Computed band gap on the k-point mesh and maximum atomic spin moment for crystals that contain barium

For 6 crystals that contain barium, the band gap on the k-point mesh and maximum atomic spin moment were calculated with PBE+U, using VASP. The results are given in the following table. Zero stands for any gap under 0.1 eV.

<table>
<tr><th>crystal</th><th>structure</th><th>gap on the k-point mesh (eV)</th><th>max. spin moment of an atom (μB)</th></tr>
<tr><td>Ba4NbV6O16</td><td>I-43m</td><td>0.00</td><td>1.77</td></tr>
<tr><td>Ba3LuCrO6</td><td>R-3c</td><td>3.38</td><td>2.92</td></tr>
<tr><td>Ba2MnCr2O8</td><td>C2/m</td><td>0.74</td><td>3.16</td></tr>
<tr><td>BaMn7O12</td><td>Im-3</td><td>0.00</td><td>4.01</td></tr>
<tr><td>Ba2Fe2NiO6</td><td>Cmce</td><td>0.00</td><td>4.09</td></tr>
<tr><td>BaFe2Ge2O8</td><td>P-3c1</td><td>3.29</td><td>4.24</td></tr>
</table>

Within this set of crystals, the band gap on the k-point mesh and the maximum atomic spin moment showed no clear connection.